# Computed mean nearest-neighbour distance and density of selected crystals that contain oxygen

Calculations with PBE+D3(BJ) in VASP supplied the mean nearest-neighbour distance and density shown below for 6 crystals that contain oxygen.

| crystal | mean nearest-neighbour distance (Å) | density (g/cm³) |
|---|---|---|
| SrCa2PbO (P4/mmm) | 2.656 | 5.4 |
| MgO (rock salt) | 2.101 | 3.6 |
| Ca2ZnCdO4 (P4/mmm) | 2.331 | 5.2 |
| AlCuO2 (I-42d) | 1.858 | 4.6 |
| HfSO (P-4m2) | 2.184 | 6.5 |
| TeSeO6 (C2) | 1.859 | 4.8 |

On the whole, the mean nearest-neighbour distance is larger where the density is higher. The tendency does not hold for AlCuO2 and MgO. With a density of 4.6 g/cm³, AlCuO2 exceeds MgO (3.6 g/cm³), while its mean nearest-neighbour distance of 1.858 Å is smaller than the 2.101 Å of MgO. The mean nearest-neighbour distance ranges from 1.858 Å for AlCuO2 to 2.656 Å for SrCa2PbO.